### Calculated lattice parameter a, estimated Vickers hardness and longitudinal speed of sound of crystals of space group Fmm2 that contain phosphorus

UPET was used with PET-OMat-S to calculate the lattice parameter a, estimated Vickers hardness and longitudinal speed of sound of the 9 crystals of space group Fmm2 that contain phosphorus tabulated below.

| crystal | a (Å) | estimated Vickers hardness (GPa) | longitudinal speed of sound (km/s) |
|---|---|---|---|
| AlB3As2P2 | 6.98 | 13.3 | 7.92 |
| Ga2B2SbP3 | 7.17 | 8.7 | 6.21 |
| Al3BAs2P2 | 7.62 | 8.3 | 7.06 |
| Al2Ga2AsP3 | 7.87 | 6.9 | 6.24 |
| Ga2B2Sb3P | 7.75 | 6.3 | 4.88 |
| Al2Ga2As3P | 8.05 | 6.2 | 5.48 |
| Al2Ga5InSb2P6 | 8.11 | 5.7 | 5.26 |
| Al4Sb2AsP | 8.37 | 5.2 | 5.37 |
| Al2GaIn5Sb2P6 | 8.36 | 4.5 | 4.69 |

The values of lattice parameter a span from 6.98 Å (AlB3As2P2) up to 8.37 Å (Al4Sb2AsP). As a rule, though not without exception, a larger lattice parameter a is accompanied by a lower estimated Vickers hardness in this set. One counter-example is Al2Ga2AsP3, whose lattice parameter a of 7.87 Å is larger than the 7.75 Å of Ga2B2Sb3P. Even so, its estimated Vickers hardness is higher, at 6.9 GPa compared with 6.3 GPa. Taking only the 4 crystals that contain boron, the mean lattice parameter a comes to 7.38 Å. The other crystals give a mean of 8.15 Å.